The table below gives the calculated Fermi velocity and volume per atom of 7 crystals that contain phosphorus, obtained with WC in Quantum ESPRESSO.

```
crystal,mean Fermi velocity (×10⁵ m/s),volume per atom (Å³)
SnP (I4mm),13.470,21.89
SnP (rock salt),14.289,21.09
GaP (rock salt),8.373,16.57
GaAlP2 (P4/mmm),6.076,16.35
WP (wurtzite),4.406,15.97
WP (WC type),6.813,14.37
MoP (WC type),6.242,14.28
```

In most cases a crystal with a higher Fermi velocity also has a larger volume per atom. Compare WP (WC type) and GaAlP2: 6.813 ×10⁵ m/s against 6.076 ×10⁵ m/s for the Fermi velocity, but 14.37 Å³ against 16.35 Å³ for the volume per atom, so the volume per atom of WP (WC type) is smaller despite its higher Fermi velocity. Of these crystals, SnP (I4mm) has the largest volume per atom, at 21.89 Å³, whilst MoP has the smallest volume per atom, at 14.28 Å³.